What follows is a table of 16 silicon vacancies with their density of states near the Fermi level and defect formation energy. None of the values is measured. All were calculated at the PBE level using the unnamed plane-wave code.

| crystal | crystal structure | defect | DOS within 0.4 eV of the Fermi level (states/eV per atom) | defect formation energy (eV) |
|---|---|---|---|---|
| CoNiSi2 | P2_1 | Si vacancy (next to 4 Co, 3 Ni and 6 Si), cell of 31 atoms | 0.351 | 0.543 |
| CoPt3Si4 | Pm | Si vacancy (next to 1 Co and 5 Pt), cell of 31 atoms | 0.295 | 1.747 |
| Pt8Si5Ge3 | Pm | Si vacancy (site 1 of 4), cell of 31 atoms | 0.266 | 1.076 |
| LaIrSi3 | I4mm | Si vacancy (5-fold site), cell of 24 atoms | 0.330 | 1.933 |
| Ti2SiGe | P2/m | Si vacancy, cell of 23 atoms | 0.756 | 2.020 |
| BaSc4Si3 | P4/mmm | Si vacancy (5-fold site), cell of 31 atoms | 0.841 | 2.508 |
| CoNi3Si8 | R-3m | Si vacancy (site 2 of 4), cell of 35 atoms | 0.251 | 0.993 |
| Si4Ge3Sn | P3m1 | Si vacancy (next to 1 Ge and 3 Sn), cell of 31 atoms | 0.172 | 0.876 |
| Si2GeSnC2 | P3m1 | Si vacancy (next to 4 Ge), cell of 35 atoms | 0.115 | −1.036 |
| Si4GeSn3 | P2 | Si vacancy (site 2 of 3), cell of 31 atoms | 0.242 | 1.473 |
| Co2PtSi6 | Immm | Si vacancy (9-fold site), cell of 35 atoms | 0.350 | 1.472 |
| W2MoSi4Ge2 | Imm2 | Si vacancy (next to 4 Ge, 1 Mo, 1 Si and 4 W), cell of 26 atoms | 0.367 | 2.073 |
| Si5Sn3 | R3m | Si vacancy (site 2 of 5), cell of 31 atoms | 0.149 | 1.567 |
| TiSi2 | Fddd | Si vacancy, −3% biaxial strain in the (010) plane, cell of 35 atoms | 0.427 | 2.341 |
| W3MoSi8 | Cmmm | Si vacancy (next to 3 Mo, 5 Si and 2 W), cell of 35 atoms | 0.299 | 2.532 |
| ZrNiRuSi2 | I-4m2 | Si vacancy, cell of 24 atoms | 0.608 | 2.928 |

The density of states near the Fermi level and the defect formation energy tend to move together. A higher density of states near the Fermi level usually comes with a higher defect formation energy, but not in every case. The tendency does not always hold. For the Si vacancy in CoNiSi2 the density of states near the Fermi level is 0.351 states/eV per atom, for the Si vacancy in Si5Sn3 it is 0.149 states/eV per atom. The defect formation energy of the Si vacancy in CoNiSi2 is 0.543 eV, which is lower than the 1.567 eV of the Si vacancy in Si5Sn3. Another case runs against the tendency. The Si vacancy in Ti2SiGe has a higher density of states near the Fermi level than the Si vacancy in W3MoSi8, 0.756 states/eV per atom compared with 0.299 states/eV per atom, but its defect formation energy of 2.020 eV is lower than the 2.532 eV found for the Si vacancy in W3MoSi8.

We treat the defects as neutral, with energies for atoms exchanged with the pure elements.